Films with (100) faces that contain oxygen: surface energy, minimum direct gap, mean nearest-neighbour distance and ionisation energy

The following table gives surface energy, minimum direct gap, mean nearest-neighbour distance and ionisation energy for 9 films with (100) faces that contain oxygen. Each value is a calculated one. The method is PBE, and the program is Quantum ESPRESSO.

```
crystal	crystal structure	film	surface energy (J/m²)	minimum direct gap (eV)	mean nearest-neighbour distance (Å)	ionisation energy (eV)
TaNbO5(100)	Pmn2_1	3.9 Å	0.5	2.861	1.8567	6.78
SiO2(100)	C222_1	4.4 Å	0.5	5.438	1.6387	8.32
HfGeO4(100)	Cmmm	6.5 Å	0.6	1.585	1.8993	8.01
ZrGeO4(100)	I-4m2	3.9 Å	0.6	3.330	1.8805	7.70
LaCuSeO(100)	P4/nmm	6.1 Å	0.7	1.017	2.3438	3.30
Zn2CdO3(100)	C2	10.2 Å	0.8	0.737	1.9918	5.63
Sr2HfTiO6(100)	I4/m	11.3 Å	1.0	3.004	2.0581	6.11
YScO3(100)	Pnma	5.7 Å	1.2	3.119	2.0411	5.65
Mg3Zn2O5(100)	C2/m	13.1 Å	2.3	0.359	2.0318	4.27
```

The ionisation energy and the mean nearest-neighbour distance tend to move in opposite directions. A higher ionisation energy usually goes with a smaller mean nearest-neighbour distance. An exception is HfGeO4(100). Its ionisation energy of 8.01 eV is higher than the 6.78 eV of TaNbO5(100). Its mean nearest-neighbour distance of 1.8993 Å is larger than the 1.8567 Å of TaNbO5(100). Sr2HfTiO6(100) likewise goes against the tendency when set beside Zn2CdO3(100). Its ionisation energy of 6.11 eV exceeds the 5.63 eV of Zn2CdO3(100). However, the mean nearest-neighbour distance of Sr2HfTiO6(100) is larger: 2.0581 Å, against 1.9918 Å for Zn2CdO3(100). SiO2(100) has the highest ionisation energy in the table, 8.32 eV. LaCuSeO(100) has the lowest, 3.30 eV.